Results for point defects in crystals that contain gallium: change in volume per atom and maximum gap near the Fermi level

This table gives computed change in volume per atom and maximum gap near the Fermi level for 10 point defects in crystals that contain gallium. The calculations used rSCAN as implemented in GPAW.

| crystal | crystal structure | defect | change in volume (%) | max. gap near the Fermi level (eV) |
|---|---|---|---|---|
| GaIn5SbP5 | P3m1 | 20% Se | 5.0 | 0.21 |
| CaGa2As2 | R-3m | Cd-doped, cell of 35 atoms | 0.8 | 0.30 |
| Al2GaBAs4 | Pm | Ge-doped, cell of 32 atoms | 3.2 | 0.33 |
| AlGa2InAs4 | Pm | 25% Se | 3.4 | 0.50 |
| GaInAsP | P3m1 | Se-doped, cell of 32 atoms | 0.9 | 0.52 |
| LiGaS2 | R3m | 12.5% Br | 7.4 | 0.79 |
| GaP | wurtzite | 25% Cd | 4.4 | 1.09 |
| Al2Ga4AsP5 | Cm | 25% Sn | 5.0 | 1.13 |
| AlGa2As3 | Pm | Te-doped, cell of 24 atoms | 3.4 | 1.14 |
| AlGa2AsP2 | P3m1 | In-doped, cell of 24 atoms | 1.9 | 1.77 |

Among these crystals, the change in volume per atom is largest for LiGaS2 with 12.5% Br (7.4 %). It is smallest for Cd-doped CaGa2As2 (0.8 %). In this set, the maximum gap near the Fermi level does not follow the change in volume per atom in any clear way. The mean change in volume per atom is 2.7 % over the 7 crystals that contain arsenic. It is 5.6 % over the remaining crystals.